Density of states near the Fermi level and maximum shift of a host atom of point defects in crystals that contain tin

The density of states near the Fermi level and maximum shift of a host atom of 11 point defects in crystals that contain tin were calculated with PBEsol in Quantum ESPRESSO 7.5 and are tabulated below.

\begin{tabular}{lrrrr}
\hline
crystal & crystal structure & defect & DOS within 0.4 eV of the Fermi level (states/eV per atom) & max. shift of a host atom (Å) \\
\hline
TaSnS2 & P6\_3/mmc & Sn vacancy, cell of 31 atoms & 0.4 & 0.047 \\
Ni2AuSn & Heusler & Au vacancy, cell of 31 atoms & 0.6 & 0.050 \\
SnAs & rock salt & As-on-Sn antisite, cell of 32 atoms & 0.4 & 0.080 \\
Ti2SnBrN3 & P4/mmm & N vacancy (6-fold site), cell of 27 atoms & 0.5 & 0.099 \\
In3Au2Sn & R3m & Au-on-In antisite (site 1 of 3), cell of 24 atoms & 0.3 & 0.116 \\
Zr3Sn & Pm-3n & Zr vacancy, cell of 31 atoms & 1.2 & 0.256 \\
SiGeSn2 & P3m1 & Ge vacancy (next to 4 Sn), cell of 31 atoms & 0.3 & 0.527 \\
Si3Ge2Sn2C3 & R3m & Ge vacancy (3-fold site), cell of 29 atoms & 0.2 & 0.601 \\
Sn & diamond & Sn vacancy, cell of 31 atoms & 0.3 & 0.648 \\
Ge5Sn & P3m1 & Ge vacancy (site 4 of 5), cell of 23 atoms & 0.2 & 1.045 \\
Si3Ge4Sn & R3m & Ge vacancy (site 1 of 4), cell of 31 atoms & 0.2 & 1.918 \\
\hline
\end{tabular}

In most cases the maximum shift of a host atom is smaller where the density of states near the Fermi level is higher. The tendency does not hold for the Zr vacancy in Zr3Sn and the Sn vacancy in TaSnS2: the density of states near the Fermi level of the Zr vacancy in Zr3Sn is higher (1.2 states/eV per atom against 0.4 states/eV per atom), while its maximum shift of a host atom is larger (0.256 Å against 0.047 Å).